## Crystals of space group P-4m2 that contain antimony compared by band gap and lattice parameter a

For 8 crystals of space group P-4m2 that contain antimony we computed the band gap and lattice parameter a at the LAK level in VASP. The results are given in the following table. The mean atomic mass column is derived from the formula alone and is not part of the computed results.

| crystal | band gap (eV) | a (Å) | mean atomic mass (u) |
|---|---|---|---|
| GaInSb2 | 0.00 | 4.5771 | 107.0 |
| In2SbAs | 0.00 | 4.5643 | 106.6 |
| La2ZnAgSb4 | 0.00 | 4.5140 | 117.3 |
| GaAlSb2 | 0.79 | 4.4313 | 85.1 |
| Al2SbAs | 1.32 | 4.2401 | 62.7 |
| AlSbAs2 | 0.00 | 4.2268 | 74.6 |
| Al2SbP | 1.25 | 4.1465 | 51.7 |
| B2SbAs | 1.29 | 3.5872 | 54.6 |

The mean atomic mass and the band gap mostly move in opposite directions here. A crystal with a higher mean atomic mass usually has a smaller band gap. For Al2SbAs against Al2SbP it works the other way: the higher mean atomic mass belongs to Al2SbAs (62.7 u against 51.7 u), but the band gap of Al2SbAs is larger (1.32 eV against 1.25 eV).